Below are 10 crystals that contain antimony. Their maximum zone-centre phonon frequency without LO shift, elastic constant C33 and estimated Vickers hardness come from PET-OMat-S calculations run in UPET 0.3.1.

| crystal | structure | max. phonon at Γ, no LO shift (cm⁻¹) | C33 (GPa) | estimated Vickers hardness (GPa) |
|---|---|---|---|---|
| Ga5Sb2As2P | R3m | 335 | 113.43 | 5.03 |
| Ga7Sb4P3 | R3m | 339 | 113.08 | 4.79 |
| AlGa5Sb3As3 | R3 | 334 | 112.64 | 4.50 |
| Al3Ga2Sb3As2 | R3m | 350 | 108.96 | 4.71 |
| Al2Ga2Sb3As | R3m | 322 | 104.38 | 4.58 |
| AlGa5Sb6 | P31m | 290 | 94.18 | 4.17 |
| GaIn6SbAs6 | R3m | 234 | 93.83 | 3.91 |
| InBSb2 | P-4m2 | 468 | 93.24 | 3.37 |
| Al3In2Sb4P | R3m | 404 | 92.53 | 3.46 |
| Al4InSb5 | R3m | 314 | 91.33 | 3.77 |

The estimated Vickers hardness is highest for Ga5Sb2As2P (5.03 GPa) and lowest for InBSb2 (3.37 GPa). The estimated Vickers hardness and the elastic constant C33 tend to go together. A higher estimated Vickers hardness usually comes with a higher elastic constant C33.

This does not hold for Al4InSb5 against InBSb2. With 3.77 GPa its estimated Vickers hardness is higher than the 3.37 GPa of InBSb2, but its elastic constant C33 is lower: 91.33 GPa compared with 93.24 GPa. Taking only the 4 crystals that contain indium, the mean estimated Vickers hardness comes to 3.63 GPa, against 4.63 GPa for the remaining ones.